The table gives the lattice parameter a, elastic constant C44, Poisson's ratio and Young's modulus of 8 crystals with the bcc structure, all of which I computed at the SevenNet-0 level using SevenNet 0.13.0.

| crystal | a (Å) | C44 (GPa) | Poisson's ratio | Young's modulus (GPa) |
|---|---|---|---|---|
| Fe | 2.8457 | 110.10 | 0.2568 | 139.65 |
| W | 3.1901 | 22.75 | 0.4496 | 90.88 |
| Mo | 3.1673 | 5.19 | 0.4689 | 46.93 |
| Ta | 3.3204 | 6.44 | 0.4732 | 31.84 |
| Sb | 3.7841 | 12.77 | 0.4287 | 21.30 |
| Li | 3.4282 | 9.58 | 0.3691 | 13.88 |
| Na | 4.2048 | 4.58 | 0.3554 | 5.97 |
| K | 5.3309 | 7.58 | 0.0682 | 5.37 |

Fe shows the highest Young's modulus in the table, 139.65 GPa, while K shows the lowest, 5.37 GPa. Across the table, the Young's modulus and the lattice parameter a broadly move in opposite directions. Compare W and Mo. The Young's modulus of W is higher (90.88 GPa against 46.93 GPa), but its lattice parameter a is larger (3.1901 Å against 3.1673 Å), contrary to the tendency.